This table gives 8 sheets that contain tungsten and their electron affinity, layer spacing and band gap. All values come from rev-vdW-DF2 calculations run in VASP.

| crystal | form | electron affinity (eV) | layer spacing (Å) | band gap (eV) |
|---|---|---|---|---|
| WBr2O2 | 2 layers | 6.263 | 8.564 | 0.6 |
| WMoTe2S2 | 3 layers | 4.095 | 6.889 | 1.0 |
| WMoTeSe3 | 2 layers | 3.859 | 6.549 | 0.9 |
| W2SeS3 | 4 layers | 4.029 | 6.263 | 1.0 |
| WS2 | 5 layers | 4.283 | 6.215 | 1.1 |
| WS3 | 2 layers | 4.938 | 5.726 | 1.0 |
| Cu2WS4 | 4 layers | 4.359 | 5.068 | 1.5 |
| WO2 | parallel, O over a hollow | 5.276 | 5.032 | 1.2 |

The layer spacing and the band gap tend to move in opposite directions. A larger layer spacing usually goes with a smaller band gap. The tendency does not hold for WMoTe2S2 and WMoTeSe3. The layer spacing of WMoTe2S2 is larger: 6.889 Å against 6.549 Å. But its band gap is larger: 1.0 eV against 0.9 eV. The mean band gap is 1.1 eV for the 5 crystals that contain sulfur. It is 0.9 eV for the rest.